Defect formation energy, outward shift of the neighbours and maximum shift of a host atom of manganese vacancies

This memo covers 8 manganese vacancies. For each one the table gives the defect formation energy, outward shift of the neighbours and maximum shift of a host atom, calculated with PBEsol in VASP.

```
crystal   crystal structure                                                                defect  defect formation energy (eV)  mean outward shift of neighbours (Å)  max. shift of a host atom (Å)
MnSe2                  Pa-3                                          Mn vacancy, cell of 23 atoms                          1.14                                 0.065                          0.069
TaMnB4                  R3m  Mn vacancy, +1% biaxial strain in the (0001) plane, cell of 23 atoms                          2.88                                -0.033                          0.075
MnPd              CsCl type                                          Mn vacancy, cell of 31 atoms                          0.89                                -0.079                          0.079
CaMnCoP2              I-4m2                                          Mn vacancy, cell of 24 atoms                          1.17                                -0.072                          0.099
MnNi2Si             Heusler                                          Mn vacancy, cell of 31 atoms                          0.43                                -0.104                          0.104
NaMnSb               P4/nmm                                          Mn vacancy, cell of 23 atoms                          0.78                                -0.126                          0.142
MnRh2O4              spinel                                          Mn vacancy, cell of 27 atoms                          2.10                                 0.158                          0.159
NaMnO2                  P-1                                          Mn vacancy, cell of 23 atoms                          2.96                                 0.159                          0.669
```

Of all entries, the Mn vacancy in NaMnO2 shows the largest outward shift of the neighbours (0.159 Å), while the Mn vacancy in NaMnSb shows the smallest outward shift of the neighbours (-0.126 Å). In general, a larger outward shift of the neighbours goes with a higher defect formation energy in this set, with some exceptions. Not every crystal fits. Compared with the Mn vacancy in TaMnB4, the Mn vacancy in MnSe2 has a larger outward shift of the neighbours (0.065 Å versus -0.033 Å) but a lower defect formation energy (1.14 eV versus 2.88 eV). I treat the defects as neutral, with energies for exchanging atoms with the pure elements.